**Band gap, elastic constant C12 and elastic constant C44 for a set of crystals of space group P2_13**

The table below lists the band gap, elastic constant C12 and elastic constant C44 of 6 crystals of space group P2_13, as calculated with r2SCAN in the unnamed plane-wave code.

| crystal | band gap (eV) | C12 (GPa) | C44 (GPa) |
|---|---|---|---|
| CoSi | 0.0 | 159.8 | 135.05 |
| RuGe | 0.2 | 149.5 | 123.56 |
| RhSi | 0.0 | 188.2 | 102.68 |
| IrSi | 0.0 | 209.6 | 97.33 |
| ZrTeO | 1.5 | 95.8 | 52.96 |
| SnSO | 0.6 | 100.7 | 21.79 |

Crystals with a larger band gap tend, on the whole, to have a lower elastic constant C12. Of the crystals in the table, 3 contain silicon. Their mean elastic constant C12 is 185.9 GPa, while that of the remaining crystals is 115.3 GPa.